# Calculated effective electron mass and band gap of crystals of space group P2_1/m that contain nitrogen

The table below gives the effective electron mass and band gap of 11 crystals of space group P2_1/m that contain nitrogen, calculated with r2SCAN in VASP. The mean atomic mass is simply derived from the formula and is not a calculated result.

```
crystal,mean atomic mass (u),electron mass (mₑ),band gap (eV)
HfSn2N4,67.4,0.313,1.3
YGa2N3,45.1,0.258,1.5
Ge2SnN4,45.7,0.201,1.6
LaCBrN2,51.8,1.974,3.7
Sc3BN4,25.2,0.534,0.9
Sc3InN4,38.2,0.463,1.2
Si2GeN4,26.4,0.419,4.2
Si2PbN4,45.6,0.433,1.3
SiGeSnN4,39.4,0.293,2.3
Sc3GaN4,32.6,0.358,0.9
Si2SnN4,33.0,0.410,2.7
```

Down the group, the band gap becomes smaller at each step, as the series Si2GeN4 4.2 eV, Si2SnN4 2.7 eV, Si2PbN4 1.3 eV shows. The band gap does not follow the mean atomic mass in any clear way here. Although the mean atomic mass of Sc3GaN4 and that of Si2SnN4 are almost equal, at 32.6 u and 33.0 u, their band gap differs clearly: 0.9 eV against 2.7 eV.